A table of c-axis product of resistivity and mean free path, maximum zone-centre phonon frequency without LO shift and volume per atom for crystals that contain yttrium

We begin with a table of 14 crystals that contain yttrium and their c-axis product of resistivity and mean free path, maximum zone-centre phonon frequency without LO shift and volume per atom. The values come from calculations with PBEsol, carried out in VASP.

\begin{tabular}{lrrrr}
\hline
crystal & structure & c-axis product of resistivity and mean free path (×10⁻¹⁶ Ω m²) & max. phonon at Γ, no LO shift (cm⁻¹) & volume per atom (Å³) \\
\hline
YHfN2 & R-3m & 10.6 & 564 & 12.6 \\
YRh2Si2 & I4/mmm & 11.0 & 458 & 16.0 \\
Y2Sc2O & P4/mmm & 11.2 & 430 & 20.8 \\
YSi2 & P6/mmm & 11.0 & 418 & 18.6 \\
YRu2Si2 & I4/mmm & 9.3 & 403 & 16.3 \\
YNi2Si2 & I4/mmm & 7.5 & 400 & 14.6 \\
YP & rock salt & 55.2 & 257 & 22.0 \\
YTiGa & P4/nmm & 20.9 & 252 & 20.9 \\
Y3Mg2Zn & P-3m1 & 17.9 & 241 & 24.8 \\
Y3Mg2Sn & P-3m1 & 19.0 & 235 & 25.8 \\
YGaAu & P6\_3/mmc & 7.6 & 206 & 20.1 \\
YTe & WC type & 15.3 & 183 & 28.3 \\
Y3Zn2Pd & P4/mmm & 26.6 & 176 & 21.4 \\
Y3Zn2Au & P4/mmm & 19.1 & 164 & 21.9 \\
\hline
\end{tabular}

The c-axis product of resistivity and mean free path ranges from 7.5 ×10⁻¹⁶ Ω m² for YNi2Si2 to 55.2 ×10⁻¹⁶ Ω m² for YP. There is a tendency in the table for the volume per atom to be larger where the c-axis product of resistivity and mean free path is larger. Y3Zn2Pd and YTe are one example that goes against this tendency. Y3Zn2Pd has the larger c-axis product of resistivity and mean free path (26.6 ×10⁻¹⁶ Ω m² against 15.3 ×10⁻¹⁶ Ω m²), but its volume per atom is smaller: 21.4 Å³ against 28.3 Å³.